### Results for crystals that contain arsenic: band gap and effective hole mass

The values in this table come from PBEsol+D3(BJ) calculations in GPAW 26.7.0 and cover the band gap and effective hole mass of 14 crystals that contain arsenic. The crystal structures come from a prior relaxation with PBEsol. The mean atomic mass in the table follows from the formula and is not a calculated result.

| crystal | band gap (eV) | hole mass (mₑ) | mean atomic mass (u) |
|---|---|---|---|
| CaMg2BiAs (P3m1) | 0.466 | 0.16 | 75 |
| Al2GaSb2As (Imm2) | 0.520 | 0.13 | 74 |
| Al2In3As4P (Cm) | 0.554 | 0.11 | 73 |
| CdSiAs2 (I-42d) | 0.584 | 0.10 | 73 |
| AlGa4InAs6 (Cm) | 0.516 | 0.09 | 73 |
| Ga5SbAs2P2 (Cm) | 0.546 | 0.11 | 68 |
| Al2In2BAs5 (Cm) | 0.349 | 0.10 | 67 |
| Ga5InAs3P3 (Cm) | 0.693 | 0.15 | 65 |
| AlGa2In2As2P3 (Cm) | 0.873 | 0.16 | 64 |
| AlInAsP (Pmm2) | 1.048 | 0.18 | 62 |
| Al3SbAs2 (P3m1) | 0.662 | 0.23 | 59 |
| Na6AsPSe4S4 (P1) | 0.970 | 0.84 | 43 |
| Al3GaAsP3 (Cm) | 1.321 | 0.27 | 40 |
| Al3AsP2 (P3m1) | 1.248 | 0.31 | 36 |

Of all entries, Al3GaAsP3 reaches the largest band gap (1.321 eV), while Al2In2BAs5 shows the smallest (0.349 eV). Ranking the crystals by mean atomic mass and by band gap gives broadly opposite orders, with a higher mean atomic mass usually meaning a smaller band gap. Counter to this tendency, the band gap of Al2GaSb2As (0.520 eV) is larger than that of Al2In2BAs5 (0.349 eV), even though the mean atomic mass of Al2GaSb2As is higher (74 u vs 67 u). Likewise, CdSiAs2 reaches a higher mean atomic mass than Ga5SbAs2P2, 73 u compared with 68 u, while its band gap is larger, with 0.584 eV for CdSiAs2 and 0.546 eV for Ga5SbAs2P2.

Measured band gaps are usually larger than those from PBEsol+D3(BJ).